Below are the work function and net spin moment per atom of 7 films with (10-10) faces. All values were calculated with PBEsol in GPAW. Before these calculations, the structures were relaxed with a different method, PBE.

```
crystal,crystal structure,film,work function (eV),net moment per atom (μB)
AlCo(10-10),R-3m,3.9 Å,4.1,0.445
NbMnAs2(10-10),–,"9 Å, As at the surface",4.8,0.847
CoCu(10-10),NiAs type,4.3 Å,4.0,0.891
Co(10-10),hcp,6.5 Å,3.7,1.717
FePt(10-10),R-3m,6.3 Å,5.0,1.720
MnSb(10-10),NiAs type,3.5 Å,4.5,1.771
MnBi(10-10),NiAs type,14.9 Å,4.3,1.789
```

The work function of FePt(10-10), 5.0 eV, is the largest value in the table, and that of Co(10-10), 3.7 eV, is the smallest. The net spin moment per atom does not follow the work function in any clear way for these crystals. The 3 crystals that contain cobalt have a mean work function of 3.9 eV, while the others have one of 4.7 eV.